# Calculated change in volume per atom and distance to the site's neighbours of indium-doped crystals

Below are 20 indium-doped crystals. Their change in volume per atom and distance to the site's neighbours come from calculations with PET-OMat-S+D3(BJ) in UPET 0.3.1.

```
crystal     crystal structure                      defect  change in volume (%)  mean distance to neighbours (Å)
LaAlO3                   R-3c  In-doped, cell of 40 atoms                  4.01                           2.0972
ZrHfGe2O8                 I-4  In-doped, cell of 24 atoms                  3.98                           2.0469
CaGe2O5                  Pbam  In-doped, cell of 32 atoms                  3.72                           2.1238
AlN                  P6_3/mmc  In-doped, cell of 32 atoms                  3.60                           2.1316
MgGeN2                 Pna2_1  In-doped, cell of 32 atoms                  3.00                           2.1167
ZnGeN2                   R-3m  In-doped, cell of 28 atoms                  2.44                           2.2511
Si3GeC4                 P-43m  In-doped, cell of 32 atoms                  2.31                           2.1378
Co4Si3Ge                   R3  In-doped, cell of 32 atoms                  2.01                           2.6292
W2Mo2Se5S3               P3m1  In-doped, cell of 36 atoms                  1.94                           2.6798
BaTiO3                    R3m  In-doped, cell of 35 atoms                  1.92                           2.1445
ZrHf3O8                  Pmm2  In-doped, cell of 24 atoms                  1.89                           2.1281
Zn2SeS                  P-4m2  In-doped, cell of 32 atoms                  1.83                           2.4896
ZnSe                 wurtzite  In-doped, cell of 36 atoms                  1.69                           2.6135
Zn3SeS2                  P3m1  In-doped, cell of 36 atoms                  1.66                           2.5597
Zn2Hg2SeS3               P3m1  In-doped, cell of 48 atoms                  1.10                           2.5567
MgZnSn2O6                  R3  In-doped, cell of 40 atoms                  0.63                           2.1943
ZrHf2Se5S                P3m1  In-doped, cell of 63 atoms                  0.31                           2.7625
Cd2SnO4                  Pbam  In-doped, cell of 28 atoms                  0.19                           2.2624
PbI2                   P6_3mc  In-doped, cell of 24 atoms                 -1.22                           3.1660
TiPb2S6                 P-3m1  In-doped, cell of 36 atoms                 -1.57                           2.6143
```

Of all the crystals, In-doped PbI2 has the largest distance to the site's neighbours (3.1660 Å). In-doped ZrHfGe2O8 has the smallest distance to the site's neighbours (2.0469 Å). The change in volume per atom and the distance to the site's neighbours tend to move in opposite directions. A crystal with a larger change in volume per atom usually has a smaller distance to the site's neighbours.

Compare In-doped Co4Si3Ge with In-doped MgZnSn2O6. The change in volume per atom is larger for In-doped Co4Si3Ge (2.01 %) than for In-doped MgZnSn2O6 (0.63 %). But the distance to the site's neighbours of In-doped Co4Si3Ge (2.6292 Å) is larger than that of In-doped MgZnSn2O6 (2.1943 Å). The same happens with In-doped W2Mo2Se5S3 and In-doped Cd2SnO4. In-doped W2Mo2Se5S3 has a larger change in volume per atom than In-doped Cd2SnO4, 1.94 % compared with 0.19 %. Its distance to the site's neighbours is larger, though: 2.6798 Å compared with 2.2624 Å. Of the crystals in the table, 7 contain oxygen. On average, their distance to the site's neighbours is 2.1425 Å. For the remaining ones it is 2.5160 Å.